Calculations with PET-MAD-S 1.6, carried out in UPET 0.3.1, gave the mean nearest-neighbour distance, minimum optical phonon frequency and maximum zone-centre phonon frequency without LO shift of 10 crystals that contain oxygen shown in the table.

| crystal | structure | mean nearest-neighbour distance (Å) | min. optical phonon at Γ (cm⁻¹) | max. phonon at Γ, no LO shift (cm⁻¹) |
|---|---|---|---|---|
| HfTiO4 | P2_1/c | 1.97 | −150.2 | 796.1 |
| NaNO2 | Imm2 | 1.55 | 127.8 | 1329.1 |
| Ba2ZrTiO6 | P4/mmm | 2.18 | −286.5 | 688.4 |
| MgZnO2 | Pmn2_1 | 1.97 | 79.2 | 627.4 |
| Zn3AlInO6 | R3m | 1.98 | 55.0 | 716.4 |
| LaAlO3 | cubic perovskite | 2.04 | 154.1 | 652.7 |
| ZrTiO4 | P2/c | 1.95 | 108.2 | 795.7 |
| ZnCdO2 | R3m | 2.02 | 63.6 | 550.7 |
| SnSiO4 | Cmmm | 1.83 | 153.4 | 851.5 |
| ZnAlInO4 | R3m | 1.95 | 77.9 | 775.4 |

- The maximum zone-centre phonon frequency without LO shift tended to be lower where the mean nearest-neighbour distance was larger, with some exceptions.
- An exception was HfTiO4, whose mean nearest-neighbour distance of 1.97 Å exceeded the 1.95 Å of ZnAlInO4, while its maximum zone-centre phonon frequency without LO shift of 796.1 cm⁻¹ was higher than the 775.4 cm⁻¹ of ZnAlInO4.
- A further exception was found for Ba2ZrTiO6 and MgZnO2. Although the mean nearest-neighbour distance of Ba2ZrTiO6 was larger (2.18 Å vs. 1.97 Å), its maximum zone-centre phonon frequency without LO shift of 688.4 cm⁻¹ was higher than the 627.4 cm⁻¹ of MgZnO2.
- Among these crystals, the mean nearest-neighbour distance reached its maximum of 2.18 Å for Ba2ZrTiO6 and its minimum of 1.55 Å for NaNO2.

Negative values in the table denote imaginary phonon frequencies, which indicated that the structure was not stable in this form.